This table gives calculated values of the densities of states near the Fermi level for 6 crystals that contain bismuth. The calculations were carried out with r2SCAN+rVV10 in the unnamed plane-wave code. Before these calculations, the structures had been relaxed with PBEsol. The mean atomic mass is derived from the composition given by the formula, not from any calculation.

```
crystal,mean atomic mass (u),DOS within 0.2 eV of the Fermi level (states/eV per atom)
TaBiSe4 (Cmmm),117.6,0.2
BiSbSe4 (Cmmm),107.8,0.6
VBiSe4 (Cmmm),96.0,0.6
BiFeO3 (cubic perovskite),62.6,0.4
BiFeO3 (R3m),62.6,0.4
BiFeO3 (R3c),62.6,0.3
```

No clear connection between the mean atomic mass and the density of states near the Fermi level can be seen among these crystals.